The following table gives calculated values of formation energy and minimum direct gap for 16 crystals that contain yttrium. The calculations were carried out in ABINIT at the PBEsol level. The column giving the mean atomic mass is determined by the formula of each crystal rather than by the calculations.

| crystal | structure | formation energy (eV/atom) | minimum direct gap (eV) | mean atomic mass (u) |
|---|---|---|---|---|
| YSc2AlN4 | P1 | −1.711 | 0.49 | 33 |
| Y2AlBN4 | Pm | −1.259 | 0.56 | 34 |
| YSc2GaN4 | P1 | −1.485 | 0.67 | 38 |
| YSc2InN4 | P1 | −1.436 | 0.72 | 44 |
| YBiO4 | C2/c | −2.061 | 0.76 | 60 |
| Y5GaN6 | P-6m2 | −1.442 | 0.97 | 50 |
| YTaS4 | P2/c | −1.419 | 1.20 | 66 |
| Y3ScGa4In4N12 | P3m1 | −0.591 | 1.38 | 51 |
| Ba3Y2S6 | I4/mmm | −2.083 | 1.56 | 71 |
| Li4YVO6 | C2 | −2.502 | 1.92 | 22 |
| YInO3 | R32 | −2.579 | 2.80 | 50 |
| YNbSi2O8 | I-4 | −2.954 | 2.80 | 30 |
| KYS2 | R-3m | −1.945 | 2.88 | 48 |
| YGaO3 | P6_3/mmc | −2.798 | 2.97 | 41 |
| LaYH6O6 | P-6 | −2.016 | 3.75 | 24 |
| LaYSc2O6 | R3 | −3.462 | 4.18 | 41 |

The minimum direct gap and the formation energy broadly move in opposite directions, so that crystals whose minimum direct gap is larger usually have a lower formation energy. Not all crystals follow the trend, as Y3ScGa4In4N12 and YSc2AlN4 show. The minimum direct gap is larger for Y3ScGa4In4N12 (1.38 eV versus 0.49 eV), but the formation energy of Y3ScGa4In4N12, −0.591 eV/atom, is higher than that of YSc2AlN4, −1.711 eV/atom.

In the results for LaYH6O6 and YInO3, the expected ordering is broken once more, as the formation energy of LaYH6O6, −2.016 eV/atom, is higher than the −2.579 eV/atom of YInO3, even though LaYH6O6 has the larger minimum direct gap, with 3.75 eV compared with 2.80 eV. Splitting the table into the 7 crystals that contain oxygen and the rest, we obtain mean formation energy values of −2.625 eV/atom and −1.486 eV/atom, respectively.